**Summary of elastic constant C12, volume per atom and shear modulus for crystals of three elements**

Calculated values of elastic constant C12, volume per atom and shear modulus are given below for 15 crystals of three elements. All calculations used MACE-MPA-0 and were run in MACE.

| crystal | structure | C12 (GPa) | volume per atom (Å³) | shear modulus (GPa) |
|---|---|---|---|---|
| BAsO4 | I-4 | -15 | 12.3 | 41 |
| TaAu3S4 | P-43m | 11 | 25.4 | 8 |
| Sr4SeS3 | Pm-3m | 18 | 28.7 | 31 |
| Ga2In5Sb7 | R3m | 29 | 34.3 | 19 |
| Ag3I2Br | P-3m1 | 31 | 27.8 | 9 |
| Al3SbAs2 | P3m1 | 45 | 25.2 | 29 |
| AlAgS2 | I-42d | 55 | 21.8 | 18 |
| CuAg2Sn | I-4m2 | 67 | 17.8 | 14 |
| InNiAg | P3m1 | 93 | 16.5 | 24 |
| Co3Cu3Sn2 | R-3m | 106 | 13.5 | 33 |
| TiPdSi | P4/nmm | 129 | 15.6 | 54 |
| AlCoCu2 | P4mm | 147 | 11.9 | 52 |
| Ta2Al3Pt | R-3m | 152 | 15.5 | 100 |
| ZrTa7C8 | I4/mmm | 188 | 11.4 | 219 |
| CoPtW6 | P4/mmm | 234 | 15.1 | 64 |

Broadly, volume per atom and shear modulus move in opposite directions: where the volume per atom is larger, the shear modulus is usually lower. Sr4SeS3 and CuAg2Sn are an exception: the volume per atom of Sr4SeS3 is larger (28.7 Å³ against 17.8 Å³), but its shear modulus of 31 GPa is higher than that of CuAg2Sn (14 GPa). Averaged over the 3 crystals that contain tantalum, the shear modulus is 109 GPa. For the others the mean is 32 GPa. For shear modulus, the extremes are ZrTa7C8 at 219 GPa and TaAu3S4 at 8 GPa, the former being the highest and the latter the lowest in the table.